This table gives the maximum atomic spin moment and density of states near the Fermi level of 19 films with (001) faces as calculated with LDA in VASP 6.6.1. All calculations start from structures that were relaxed earlier with PBEsol.

```
crystal         crystal structure                     film  max. spin moment of an atom (μB)  DOS within 0.2 eV of the Fermi level (states/eV per atom)
Al3Fe2(001)                I4/mmm                   21.4 Å                              0.00                                                        0.9
Ti4VSi3(001)                    –   10 Å, V at the surface                              0.28                                                        1.0
FeNi3Si4(001)                   –   9 Å, Fe at the surface                              0.38                                                        0.5
Ti4AlSi3(001)                   –  10 Å, Al at the surface                              0.40                                                        0.9
V(001)                        bcc                    5.9 Å                              0.52                                                        1.8
Ni4Pd2Pt3(001)                  –  12 Å, Pd at the surface                              0.65                                                        1.7
AlCo(001)                   P2_13                    6.8 Å                              0.78                                                        1.1
NiPd3(001)                   C2/c                    6.6 Å                              0.96                                                        1.9
AlCoRu(001)                  Cmcm                   10.6 Å                              1.39                                                        1.3
Co2Rh(001)                   Immm                   15.4 Å                              1.67                                                        1.7
Co(001)                       fcc                   19.1 Å                              1.76                                                        1.3
FeB(001)                     Pnma                    5.9 Å                              1.80                                                        0.7
Al3Fe4(001)                     –  10 Å, Al at the surface                              1.85                                                        0.8
AlFe4Si2(001)                   –  10 Å, Si at the surface                              1.93                                                        0.6
RbFeS2(001)                  C2/c                    4.8 Å                              2.14                                                        0.9
MnSi(001)                   P2_13                   11.2 Å                              2.51                                                        0.8
MnGe(001)                   P2_13                    9.4 Å                              2.71                                                        0.8
Fe4Co(001)                 I4/mmm                    7.0 Å                              2.80                                                        1.3
Mn2PtIr(001)                 C2/m                    4.3 Å                              3.15                                                        1.5
```

In the maximum atomic spin moment column, the top value is found for Mn2PtIr(001) and the bottom value for Al3Fe2(001), 3.15 μB and 0.00 μB respectively. Between the maximum atomic spin moment and the density of states near the Fermi level, no consistent trend can be seen here. Averaged over the 3 crystals that contain manganese, the maximum atomic spin moment is 2.79 μB, and over the remaining ones it is 1.21 μB.